## Calculated values of formation energy and band gap for crystals that contain bromine

Here I collect 14 crystals that contain bromine and give their formation energy and band gap, each calculated with PBE using VASP.

```
crystal,formation energy (eV/atom),band gap (eV)
CsSn2Br5 (I4/mcm),-1.156,2.44
Rb4CuBiBr3 (P-6m2),-1.040,0.00
Cs2ScInBr6 (Fm-3m),-1.673,2.37
SrSbBr (Fmmm),-1.187,0.00
GaBi3Br3 (Pm-3m),-0.232,0.00
NbBrN (Cmmm),-0.592,0.00
Ag2PbPBr (Cmmm),0.059,0.00
Mg8As4BrCl3 (R-3m),-0.934,0.70
Ba3SrBr4O2 (Cm),-2.470,3.32
CsRbK2I2Br2 (I-4m2),-1.697,3.82
Ag2Hg3BrCl4 (R3m),-0.308,0.00
Cs2Pb2I3Br3 (Pmmm),-1.250,1.45
LaBi2BrO4 (P4/mmm),-1.991,1.24
PbSbBrO2 (I4mm),-1.213,1.42
```

As a tendency, the band gap falls as the formation energy rises in this table. Compare CsSn2Br5 with LaBi2BrO4. Although CsSn2Br5 has the higher formation energy, −1.156 eV/atom against −1.991 eV/atom, its band gap of 2.44 eV is larger than that of LaBi2BrO4, 1.24 eV. If I take the 4 crystals that contain caesium, their band gaps average 2.52 eV. For the rest of the table the average is 0.67 eV.